**Reading a table of formation energy and mean nearest-neighbour distance for crystals of space group Aem2 that contain tellurium**

We calculated the formation energy and mean nearest-neighbour distance of 17 crystals of space group Aem2 that contain tellurium with PBEsol, running the calculations in VASP 6.6.1. The table gathers the results. Note the difference in origin: the mean atomic mass follows from the formula, not from the calculations.

| crystal | mean atomic mass (u) | formation energy (eV/atom) | mean nearest-neighbour distance (Å) |
|---|---|---|---|
| Cu2HgGeTe4 | 114 | -0.04 | 2.571 |
| Ag2HgGeTe3Se | 119 | -0.08 | 2.598 |
| ZnCu2GeTe4 | 97 | -0.10 | 2.549 |
| CdCu2SiTe4 | 97 | -0.11 | 2.577 |
| ZnAg2SnTe4 | 114 | -0.12 | 2.663 |
| CdCu2SnTe4 | 109 | -0.12 | 2.601 |
| ZnHg2PbTe4 | 148 | -0.15 | 2.770 |
| CdAg2SnTe2Se2 | 108 | -0.16 | 2.632 |
| GaAuTeS | 107 | -0.21 | 2.433 |
| GaInHgTe4 | 128 | -0.25 | 2.700 |
| MgAg2SnTe4 | 109 | -0.26 | 2.748 |
| GaAgTeS | 84 | -0.31 | 2.432 |
| GaCuTeS | 73 | -0.34 | 2.372 |
| CaCu2GeTe4 | 94 | -0.34 | 2.615 |
| Zn2AlCuTe4 | 91 | -0.34 | 2.568 |
| Mg4Te2SeS | 58 | -1.05 | 2.556 |
| La2TeSO2 | 78 | -2.59 | 2.416 |

The largest mean nearest-neighbour distance belongs to ZnHg2PbTe4 (2.770 Å), the smallest to GaCuTeS (2.372 Å). As a rough rule, crystals with a higher mean atomic mass also tend to have a larger mean nearest-neighbour distance.

Not every pair follows this rule. Cu2HgGeTe4 has a higher mean atomic mass than CaCu2GeTe4 (114 u against 94 u), yet its mean nearest-neighbour distance is smaller: 2.571 Å against 2.615 Å. In GaCuTeS 2.372 Å, GaAgTeS 2.432 Å, GaAuTeS 2.433 Å, a single element is replaced by the next one down its group each time, and the mean nearest-neighbour distance goes up with each replacement.

Keep in mind that such calculations cannot show whether every one of these crystals can be made, and some are known only on paper.